With WC in GPAW, we calculate the mean nearest-neighbour distance and bulk modulus of 9 crystals that contain scandium and list them below.

| crystal | structure | mean nearest-neighbour distance (Å) | bulk modulus (GPa) |
|---|---|---|---|
| LiSc2Co | Heusler | 2.754 | 81.2 |
| ScNiBi | half-Heusler | 2.671 | 101.7 |
| ScPdAs | half-Heusler | 2.626 | 119.8 |
| ScNiSb | half-Heusler | 2.613 | 115.2 |
| ScPdP | half-Heusler | 2.571 | 130.1 |
| ScNiP | half-Heusler | 2.434 | 142.4 |
| ScN | NiAs type | 2.260 | 199.7 |
| ScN | rock salt | 2.233 | 214.5 |
| ScN | zinc blende | 2.095 | 149.4 |

The mean nearest-neighbour distance ranges from 2.095 Å for ScN (zinc blende) to 2.754 Å for LiSc2Co. Crystals with a higher bulk modulus mostly have a smaller mean nearest-neighbour distance. Compare ScPdAs and ScNiSb. The bulk modulus of ScPdAs is higher, 119.8 GPa against 115.2 GPa, but its mean nearest-neighbour distance is larger: 2.626 Å against 2.613 Å.